Below are 11 crystals of four elements with their formation energy, density and mean nearest-neighbour distance, each calculated with PBEsol using the unnamed plane-wave code.

| crystal | formation energy (eV/atom) | density (g/cm³) | mean nearest-neighbour distance (Å) |
|---|---|---|---|
| CaCuAuSn2 (P1) | −0.43 | 8.0 | 2.73 |
| GaIn5As2P4 (P1) | −0.22 | 5.0 | 2.49 |
| MnFeCo4Ni2 (P3m1) | 0.02 | 9.3 | 2.42 |
| ZrHfCN (P3m1) | −1.30 | 10.2 | 2.28 |
| Rb2AgPdF6 (I4/mmm) | −1.88 | 5.1 | 2.27 |
| Co3Ni3As4P2 (Cm) | −0.43 | 7.7 | 2.24 |
| SrCaZr2O6 (I-42m) | −3.34 | 5.1 | 2.17 |
| Ba2MnFeO6 (P4/mmm) | −2.13 | 6.8 | 2.10 |
| MgGePN (P3m1) | −0.42 | 3.5 | 2.02 |
| Ga2AgAuO4 (P-6m2) | −1.26 | 8.8 | 2.02 |
| HfTiZn2O6 (R3) | −2.53 | 7.0 | 1.95 |

In this table there is no clear relation between the density and the mean nearest-neighbour distance. The density is highest for ZrHfCN, with 10.2 g/cm³, and lowest for MgGePN, with 3.5 g/cm³.